The data set covers 9 mercury vacancies. For each crystal it gives maximum shift of a host atom and outward shift of the neighbours, calculated with PBEsol using Quantum ESPRESSO.

| crystal | crystal structure | defect | max. shift of a host atom (Å) | mean outward shift of neighbours (Å) |
|---|---|---|---|---|
| CdHgS2 | P-4m2 | Hg vacancy, cell of 31 atoms | 0.17 | −0.17 |
| CsHgF3 | P4/mmm | Hg vacancy, −1.2% biaxial strain in the (001) plane, cell of 29 atoms | 0.30 | 0.24 |
| MgCdHgTe3 | Imm2 | Hg vacancy, cell of 29 atoms | 0.37 | −0.33 |
| HgSiN2 | R3m | Hg vacancy, cell of 27 atoms | 0.27 | −0.13 |
| CdHg3Te4 | P-43m | Hg vacancy, cell of 31 atoms | 0.31 | −0.31 |
| Hg2SeS | P-4m2 | Hg vacancy, cell of 31 atoms | 0.32 | −0.22 |
| Zn2CdHg3Te6 | P3m1 | Hg vacancy (site 1 of 3), cell of 35 atoms | 0.36 | −0.34 |
| TiHg4GeSe8 | C2 | Hg vacancy (site 2 of 3), cell of 27 atoms | 1.36 | −0.32 |
| Cd2HgS3 | I-4m2 | Hg vacancy, +1% biaxial strain in the (001) plane, cell of 29 atoms | 0.16 | −0.15 |

Where the maximum shift of a host atom is larger, the outward shift of the neighbours is usually smaller. The Hg vacancy in CsHgF3 and the Hg vacancy in CdHgS2 are one exception to this. The maximum shift of a host atom of the Hg vacancy in CsHgF3 is larger (0.30 Å against 0.17 Å). Its outward shift of the neighbours is larger (0.24 Å against −0.17 Å). The outward shift of the neighbours ranges from −0.34 Å for the Hg vacancy in Zn2CdHg3Te6 to 0.24 Å for the Hg vacancy in CsHgF3.